The table lists 6 point defects in crystals that contain sodium. For each, it gives the outward shift of the neighbours and maximum shift of a host atom. All values were calculated with PBE in Quantum ESPRESSO.

```
crystal    crystal structure                                                                         defect  mean outward shift of neighbours (Å)  max. shift of a host atom (Å)
Na2TaZnO4              P-6m2                                            Na-on-Zn antisite, cell of 32 atoms                                 0.168                          0.168
Na2CaOF2              P4/mmm                                                   Na vacancy, cell of 23 atoms                                 0.117                          0.163
NaBr               rock salt                                                   Na vacancy, cell of 31 atoms                                 0.090                          0.106
NaLiNb2O6                 R3                                            Na-on-Li antisite, cell of 40 atoms                                 0.079                          0.103
NaLiTa2O4              P-3m1  Na-on-Li antisite, −0.8% biaxial strain in the (0001) plane, cell of 32 atoms                                 0.074                          0.077
Na2AuAs                 Cmcm                                                   Au vacancy, cell of 31 atoms                                 0.042                          0.110
```

A larger outward shift of the neighbours mostly goes with a larger maximum shift of a host atom. The link is not strict. An exception is the Na-on-Li antisite in NaLiNb2O6 compared with the Au vacancy in Na2AuAs. Its outward shift of the neighbours is larger: 0.079 Å versus 0.042 Å. Its maximum shift of a host atom is smaller: 0.103 Å versus 0.110 Å. The Na-on-Zn antisite in Na2TaZnO4 has the largest maximum shift of a host atom in the table, at 0.168 Å. The Na-on-Li antisite in NaLiTa2O4 has the smallest, at 0.077 Å.